**Minimum direct gaps of crystals that contain oxygen**

For 12 crystals that contain oxygen we have calculated the minimum direct gaps with DSH, using VASP, and the results are collected in the following table. The crystal structures used here had been relaxed beforehand with r2SCAN. Only the mean atomic mass stands apart from the calculated values, because it is determined by the formula.

| crystal | structure | minimum direct gap (eV) | mean atomic mass (u) |
|---|---|---|---|
| PbTiO3 | P4mm | 4.301 | 60.6 |
| AgSnBO4 | I-4 | 4.450 | 43.1 |
| MgZn2O3 | P3m1 | 4.454 | 33.8 |
| Ba2HfTiO6 | Fm-3m | 4.931 | 59.7 |
| KTaO3 | Cmmm | 5.394 | 53.6 |
| Ba2TiSnO6 | Fm-3m | 5.511 | 53.7 |
| AgGeBO4 | I-4 | 6.131 | 36.5 |
| SrO | rock salt | 6.525 | 51.8 |
| La2O3 | R-3c | 6.549 | 65.2 |
| Ba2YSbO6 | Fm-3m | 7.074 | 58.1 |
| KTaO3 | R-3 | 8.074 | 53.6 |
| Li2O | antifluorite | 9.335 | 10.0 |

The minimum direct gap ranges from 4.301 eV for PbTiO3 up to 9.335 eV for Li2O. Comparing the minimum direct gap with the mean atomic mass, we find no clear pattern connecting the two for these crystals. The 3 crystals that contain titanium have a mean minimum direct gap of 4.914 eV, while the remaining ones average 6.443 eV.